Let's look at 7 crystals of two elements. We use VASP with r2SCAN to calculate their Fermi velocity, density of states near the Fermi level and mean nearest-neighbour distance, and the table sums them up. One column is not a calculated result: the mean atomic mass, which we read off the formula.

```
crystal           mean atomic mass (u)  mean Fermi velocity (×10⁵ m/s)  DOS within 0.2 eV of the Fermi level (states/eV per atom)  mean nearest-neighbour distance (Å)
Si3C (R-3m)                      24.07                           7.294                                                       0.37                               2.0884
LiRh (WC type)                   54.92                           4.571                                                       0.74                               2.6432
SiGe2 (I4/mmm)                   57.78                          11.716                                                       0.39                               2.6919
AlAg2 (I4/mmm)                   80.91                          12.741                                                       0.21                               2.7284
NbMo (Cmme)                      94.43                           6.318                                                       0.63                               2.7283
TiRe (CsCl type)                117.04                           6.050                                                       0.77                               2.6878
AgBi (rock salt)                158.43                          11.666                                                       0.49                               2.9514
```

Mean atomic mass and mean nearest-neighbour distance tend to move together here: a higher mean atomic mass usually comes with a larger mean nearest-neighbour distance. Take TiRe and AlAg2. The mean atomic mass of TiRe is higher, 117.04 u against 80.91 u, but its mean nearest-neighbour distance, 2.6878 Å, is smaller than that of AlAg2, 2.7284 Å. The mean nearest-neighbour distance runs from 2.0884 Å for Si3C up to 2.9514 Å for AgBi.